### Calculated densities of crystals that contain aluminium

The table below gives the densities of 11 crystals that contain aluminium, as calculated with SOGGA in VASP. The mean atomic mass given in the table is determined by the composition alone and does not derive from the calculations.

| crystal | structure | mean atomic mass (u) | density (g/cm³) |
|---|---|---|---|
| AlSiP3 | Pnma | 29.60 | 2.8 |
| Al4C3 | R-3m | 20.57 | 3.0 |
| Al3GaIn2P6 | P3m1 | 47.18 | 3.6 |
| AlGa2AsN2 | P3m1 | 44.89 | 5.3 |
| AlWSe2S2 | Cmmm | 72.15 | 6.0 |
| Al4CoNi2Cu | Pmmm | 43.47 | 6.1 |
| Nb6AlSnC2 | Fm-3m | 72.72 | 7.7 |
| AlGaCo2 | Heusler | 53.64 | 7.9 |
| MnAlRe | I4mm | 89.38 | 11.8 |
| MnAl2Re3 | Amm2 | 111.26 | 13.8 |
| AlRe2 | I4/mmm | 133.13 | 15.8 |

Taken as a whole, the table shows a higher mean atomic mass for crystals whose density is higher. An exception is found in Al4CoNi2Cu and Al3GaIn2P6. The density of Al4CoNi2Cu is higher (6.1 g/cm³ against 3.6 g/cm³), but its mean atomic mass, at 43.47 u, is lower than that of Al3GaIn2P6, at 47.18 u. Al3GaIn2P6 is less dense than Al4CoNi2Cu despite its heavier atoms. The reason is the larger space each atom occupies in Al3GaIn2P6, 21.77 Å³ as opposed to 11.83 Å³. The 3 crystals that contain rhenium have a mean density of 13.8 g/cm³, while the remaining crystals have a mean of 5.3 g/cm³. Of the crystals in the table, AlRe2 has the highest density, at 15.8 g/cm³, and AlSiP3 the lowest, at 2.8 g/cm³.